This table holds calculated ionisation energy, band gap and electron affinity for 6 films with (110) faces. The calculations used MS2 and were run in GPAW 26.7.0. The geometries used here come from a prior r2SCAN relaxation.

| crystal | crystal structure | film | ionisation energy (eV) | band gap (eV) | electron affinity (eV) |
|---|---|---|---|---|---|
| TiRhAs(110) | half-Heusler | 4.1 Å | 4.22 | 0.39 | 3.8 |
| SnC(110) | zinc blende | 10.8 Å, H-capped | 4.63 | 1.66 | 3.0 |
| Li2Se(110) | antifluorite | 12.8 Å | 5.42 | 3.66 | 1.8 |
| AlN(110) | zinc blende | 10.8 Å | 5.61 | 2.87 | 2.7 |
| LiGaSe2(110) | I-42d | 10.4 Å | 6.24 | 2.83 | 3.4 |
| LiCl(110) | rock salt | 5.4 Å | 6.58 | 5.12 | 1.5 |

In most cases, the crystal with the larger band gap has the smaller electron affinity. Compare LiGaSe2(110) with SnC(110). The band gap is 2.83 eV for LiGaSe2(110) and 1.66 eV for SnC(110). The electron affinity is 3.4 eV for LiGaSe2(110) and 3.0 eV for SnC(110), so LiGaSe2(110) has the larger electron affinity despite its larger band gap. Averaged over the 3 crystals that contain lithium, the band gap is 3.87 eV. Over the remaining crystals it is 1.64 eV.